## Band gaps of crystals that contain tantalum

Using VASP 6.6.1 with optB86b-vdW+U, we computed the band gaps of 6 crystals that contain tantalum, and the table reports the results. Prior to these calculations, the structures were relaxed with PBE. Unlike the other columns, the mean atomic mass is fixed by the formula and was not calculated.

```
crystal    structure  mean atomic mass (u)  band gap (eV)
LuTaO4         P-4m2                  70.0           2.48
YTaO4          P-4m2                  55.6           2.37
TaNbO5        Pmc2_1                  50.6           2.75
TaVO4          P-4m2                  49.3           1.39
TiTaO4         P-4m2                  48.8           0.00
TaNb2VO10         Pm                  41.3           1.78
```

Among these crystals, TaNbO5 has the largest band gap, 2.75 eV, and TiTaO4 the smallest, 0.00 eV. As a rule, though not without exceptions, the crystals with the higher mean atomic masses also show the larger band gaps. LuTaO4 runs against this trend. Its mean atomic mass is higher than that of TaNbO5 (70.0 u against 50.6 u), yet its band gap is smaller (2.48 eV against 2.75 eV).